Computed mean nearest-neighbour distance, minimum optical phonon frequency and elastic constant C12 of crystals that contain gold

For 7 crystals that contain gold, mean nearest-neighbour distance, minimum optical phonon frequency and elastic constant C12 were calculated with MACE-MPA-0 in MACE 0.3.16. The table sums up what came out.

\begin{tabular}{lrrr}
\hline
crystal & mean nearest-neighbour distance (Å) & min. optical phonon at Γ (cm⁻¹) & C12 (GPa) \\
\hline
Al3Ni2Au3 (P4mm) & 2.5878 & 50 & 123 \\
AgAu2Sn (F-43m) & 2.9445 & 73 & 89 \\
InCoAgAu (F-43m) & 2.8032 & 86 & 111 \\
AuPdPtSn (F-43m) & 2.8366 & 87 & 157 \\
Mn2Ni3Au3 (P-4m2) & 2.6785 & 71 & 141 \\
Ni2AuGe (Heusler) & 2.6001 & 124 & 161 \\
Cu2Ag3AuSn2 (R3m) & 2.8367 & 18 & 79 \\
\hline
\end{tabular}

The minimum optical phonon frequency is highest for Ni2AuGe, at 124 cm⁻¹, and lowest for Cu2Ag3AuSn2, at 18 cm⁻¹. Sorting by minimum optical phonon frequency mostly sorts by elastic constant C12 as well: crystals with a higher minimum optical phonon frequency generally show a higher elastic constant C12. The trend breaks for AgAu2Sn and Al3Ni2Au3. With 73 cm⁻¹ against 50 cm⁻¹, the minimum optical phonon frequency of AgAu2Sn is higher, while its elastic constant C12 of 89 GPa is lower than the 123 GPa of Al3Ni2Au3. Look at InCoAgAu and AuPdPtSn: with minimum optical phonon frequency at 86 cm⁻¹ and 87 cm⁻¹ they are close, yet the elastic constant C12 is 111 GPa for one and 157 GPa for the other.